Calculated work function and density of states near the Fermi level of sheets that contain sulfur

The table below gives the work function and density of states near the Fermi level of 8 sheets that contain sulfur, calculated with revPBE in GPAW 26.7.0. The structures used had previously been relaxed with PBEsol.

| crystal | work function (eV) | DOS within 0.2 eV of the Fermi level (states/eV per atom) |
|---|---|---|
| TiVPbS6 | 5.87 | 0.25 |
| WMo3S12 | 5.12 | 0.35 |
| HfTiVS6 | 5.69 | 0.44 |
| ReMoS4 | 4.38 | 0.50 |
| TiVSnS6 | 5.72 | 0.46 |
| ZrTiVS6 | 5.65 | 0.46 |
| PtMoS4 | 5.07 | 0.73 |
| ZrVS4 | 5.68 | 0.49 |

The largest work function in the table belongs to TiVPbS6, at 5.87 eV, and the smallest to ReMoS4, at 4.38 eV. The densities of states near the Fermi level and work functions broadly run in opposite directions: crystals with a higher density of states near the Fermi level mostly show a smaller work function. One departure from the tendency involves TiVSnS6 and WMo3S12. Although TiVSnS6 has the higher density of states near the Fermi level of the two, at 0.46 states/eV per atom against 0.35 states/eV per atom, its work function of 5.72 eV is larger than the 5.12 eV of WMo3S12. The 5 crystals that contain vanadium have a mean work function of 5.72 eV, against 4.86 eV for the rest.